The table lists 8 crystals of space group P-1 with their band gap, formation energy, density and mean nearest-neighbour distance. All values were calculated with PBE in VASP.

| crystal | band gap (eV) | formation energy (eV/atom) | density (g/cm³) | mean nearest-neighbour distance (Å) |
|---|---|---|---|---|
| Na4SeO5 | 1.219 | −1.3179 | 3.259 | 1.9980 |
| ScAlBr2Cl4 | 2.073 | −1.6087 | 3.099 | 2.4191 |
| Li8WSnO8 | 2.299 | −1.9207 | 4.057 | 1.8978 |
| CaZnPt2F12 | 2.189 | −2.0344 | 5.175 | 1.9917 |
| CsTlAs2F12 | 4.772 | −2.2912 | 4.170 | 1.9474 |
| Li2BiPF12 | 2.542 | −2.4391 | 3.733 | 1.8516 |
| HfNF | 2.911 | −2.4896 | 8.513 | 2.0693 |
| TaNbV2O8 | 0.000 | −2.5714 | 6.214 | 1.9970 |

- Of all entries, HfNF has the highest density (8.513 g/cm³). At the other end stands ScAlBr2Cl4, with 3.099 g/cm³.
- On the whole, the density is lower where the formation energy is higher. This is a tendency, not a law.
- CaZnPt2F12 is an exception. Its formation energy is higher than that of Li2BiPF12 (−2.0344 eV/atom against −2.4391 eV/atom). Yet its density, 5.175 g/cm³, is higher than that of Li2BiPF12, 3.733 g/cm³.

A caution is in order. Calculations like these do not establish that each crystal can be made, and some exist only on paper.